Listed below are 8 crystals of space group P-3m1 together with their density of states near the Fermi level, density and mean nearest-neighbour distance. These quantities were computed at the SCAN level, and GPAW 26.7.0 was used for all calculations.

| crystal | DOS within 0.2 eV of the Fermi level (states/eV per atom) | density (g/cm³) | mean nearest-neighbour distance (Å) |
|---|---|---|---|
| IrRu | 0.781 | 17.939 | 2.62 |
| In3Ni2 | 0.306 | 8.885 | 2.61 |
| Al3Ni2 | 0.247 | 4.929 | 2.41 |
| GeSn | 0.215 | 5.546 | 2.61 |
| Ga2PbH2 | 0.162 | 7.396 | 1.88 |
| CaAl2Si2 | 0.093 | 2.372 | 2.61 |
| SrAl2Si2 | 0.088 | 2.909 | 2.65 |
| BaGa2H2 | 0.053 | 5.258 | 1.90 |

The density of states near the Fermi level ranges from 0.053 states/eV per atom for BaGa2H2 to 0.781 states/eV per atom for IrRu. Crystals with a higher density of states near the Fermi level tend to have a higher density as well. Contrary to this tendency, Al3Ni2 has a higher density of states near the Fermi level than Ga2PbH2 (0.247 states/eV per atom against 0.162 states/eV per atom), while its density is lower (4.929 g/cm³ against 7.396 g/cm³). Another deviation is observed for CaAl2Si2, whose density of states near the Fermi level is higher than that of BaGa2H2 (0.093 states/eV per atom versus 0.053 states/eV per atom). Nevertheless, the density obtained for CaAl2Si2, 2.372 g/cm³, is lower than the 5.258 g/cm³ found for BaGa2H2.